Calculated band gaps of crystals of space group R3 that contain nitrogen

We begin with a table of 8 crystals of space group R3 that contain nitrogen and their band gaps. The values come from calculations with r2SCAN, carried out in VASP 6.6.1. Before these calculations, the structures had been relaxed with another method, PBE. The column with the mean atomic mass is not calculated. Its values follow from the formula of each crystal.

| crystal | mean atomic mass (u) | band gap (eV) |
|---|---|---|
| Hf3Ge3N8 | 62 | 1.5 |
| Zr3Si3N8 | 34 | 2.8 |
| Hf3Si3N8 | 52 | 3.2 |
| Ge3Sn3N8 | 49 | 0.8 |
| Al2GaN3 | 28 | 3.7 |
| Al4GaInN6 | 31 | 3.0 |
| Al2InN3 | 35 | 2.3 |
| Si3Ge3N8 | 30 | 3.3 |

If we compare the mean atomic mass with the band gap, we see a general tendency for a higher mean atomic mass to come with a smaller band gap. We should not read too much into this tendency. For Hf3Si3N8 the mean atomic mass is 52 u and for Zr3Si3N8 it is 34 u, so Hf3Si3N8 has the higher mean atomic mass. Its band gap, however, is larger, at 3.2 eV against 2.8 eV. The 3 crystals that contain germanium have a mean band gap of 1.9 eV, while the others average 3.0 eV. Of all the crystals listed, Al2GaN3 has the largest band gap, at 3.7 eV. The smallest band gap belongs to Ge3Sn3N8, at 0.8 eV.